Maximum zone-centre phonon frequency without LO shift, density and minimum optical phonon frequency of crystals of four elements

I ran 7 crystals of four elements through SIESTA 5.4.2 at the PBEsol level. The table gives their maximum zone-centre phonon frequency without LO shift, density and minimum optical phonon frequency.

| crystal | max. phonon at Γ, no LO shift (cm⁻¹) | density (g/cm³) | min. optical phonon at Γ (cm⁻¹) |
|---|---|---|---|
| Na2TaNbO6 (R-3) | 927.39 | 5.82 | −93.58 |
| LaYAl2O6 (R32) | 762.59 | 5.96 | −85.77 |
| LaAl2BiO6 (R32) | 752.65 | 7.65 | −59.06 |
| TaZn2SbAs4 (Pmm2) | 270.15 | 6.12 | 16.18 |
| CdHg4Te4Se (I-4) | 181.27 | 7.66 | 29.85 |
| Cu3AsSe3S (R3m) | 321.43 | 5.31 | 52.67 |
| MgTiTlAg (F-43m) | 251.70 | 8.41 | 95.60 |

Cu3AsSe3S has the lowest density here, 5.31 g/cm³. At the other end is MgTiTlAg, with 8.41 g/cm³. Crystals with a higher density mostly have a lower maximum zone-centre phonon frequency without LO shift. It's a tendency, not a rule. LaYAl2O6 and Cu3AsSe3S go against this. LaYAl2O6 has the higher density of the two (5.96 g/cm³ against 5.31 g/cm³), but its maximum zone-centre phonon frequency without LO shift is higher: 762.59 cm⁻¹ against 321.43 cm⁻¹. For CdHg4Te4Se the density is 7.66 g/cm³, for LaAl2BiO6 it is 7.65 g/cm³, so nearly the same. The maximum zone-centre phonon frequency without LO shift is 181.27 cm⁻¹ for CdHg4Te4Se but 752.65 cm⁻¹ for LaAl2BiO6. In the phonon table, a negative frequency stands for an imaginary one. It means the structure is not stable in this form.